# Density of states near the Fermi level and work function for a set of films with (010) faces

For 11 films with (010) faces, density of states near the Fermi level and work function were computed at the r2SCAN level using the unnamed plane-wave code and are summarized in the table. Structural relaxation was performed with PBEsol before the property calculations.

```
crystal            crystal structure                    film  DOS within 0.2 eV of the Fermi level (states/eV per atom)  work function (eV)
PtTeSe(010)                       Cm                   3.9 Å                                                        0.3                4.56
La2Al2GaAs(010)                 Imm2                   8.7 Å                                                        0.5                3.19
ZrHfTa2NbC5(010)                Imm2                   6.8 Å                                                        0.2                3.41
NiPtGe2(010)                  P2_1/c                   8.9 Å                                                        0.4                4.83
Co4SiGe3(010)                     Cm                   5.5 Å                                                        0.9                4.82
Y2Al3SiSn(010)                    Cm                   4.1 Å                                                        0.5                4.23
Fe3Co5Ni5Ru2(010)                  –  9 Å, Ru at the surface                                                        1.1                4.84
NiPdGe2(010)                  Pmc2_1                   6.0 Å                                                        0.5                4.25
RuWO4(010)                      Cmmm                  13.7 Å                                                        0.4                5.34
W3Si4Ge2(010)                   C2/m                   9.2 Å                                                        0.5                4.43
WMo2(010)                       C2/m                   8.9 Å                                                        0.8                4.76
```

The work function ranges from 3.19 eV for La2Al2GaAs(010) to 5.34 eV for RuWO4(010). No clear relation between density of states near the Fermi level and work function is apparent in this set. The 3 crystals that contain tungsten have a mean work function of 4.84 eV, against 4.27 eV for the remainder.